## Calculated change in volume per atom and substitution energy of boron-doped crystals that contain carbon

We report the change in volume per atom and substitution energy of 17 boron-doped crystals that contain carbon, calculated at the PBE level with VASP.

| crystal | crystal structure | defect | change in volume (%) | substitution energy (eV) |
|---|---|---|---|---|
| Si3C2 | R-3m | B-doped, cell of 40 atoms | 1.58 | 0.4 |
| HfSi4C5 | I-4 | B-doped, cell of 40 atoms | 1.09 | 1.8 |
| Si7C | P-43m | B-doped, cell of 32 atoms | 0.97 | -0.7 |
| TaSiC2 | P-4m2 | B-doped, cell of 32 atoms | 0.91 | 0.5 |
| Ti3NbAl2C2 | P3m1 | B-doped, cell of 32 atoms | 0.90 | 1.5 |
| Si3GeSnC3 | P3m1 | B-doped, cell of 32 atoms | 0.84 | -1.4 |
| Zr2SnC | P6_3/mmc | B-doped, cell of 32 atoms | 0.83 | 0.7 |
| HfTiC2 | R-3m | B-doped, cell of 28 atoms | 0.78 | 1.1 |
| TiTa2C3 | P-3m1 | B-doped, cell of 24 atoms | 0.74 | 0.4 |
| TiNbC2 | R-3m | B-doped, cell of 28 atoms | 0.67 | 0.5 |
| TaVC | P3m1 | B-doped, cell of 27 atoms | 0.60 | 0.8 |
| V3CN2 | P-3m1 | B-doped, cell of 24 atoms | 0.59 | 0.3 |
| Nb2C | CdI2 type | B-doped, cell of 27 atoms | 0.49 | 0.7 |
| NbMoCN | P3m1 | B-doped, cell of 36 atoms | 0.43 | 0.1 |
| Ta4WC5 | R-3m | B-doped, cell of 40 atoms | 0.39 | 0.0 |
| TaC | I4/mmm | B-doped, −1.6% biaxial strain in the (001) plane, cell of 32 atoms | 0.33 | 0.2 |
| SiC | zinc blende | B-doped, cell of 54 atoms | -1.20 | 2.4 |

Comparison of the substitution energy with the change in volume per atom reveals no consistent trend across these crystals. Across the table, the change in volume per atom spans from -1.20 % in B-doped SiC up to 1.58 % in B-doped Si3C2.

The defects considered are neutral, with formation energies referenced to exchange of atoms with the elemental phases.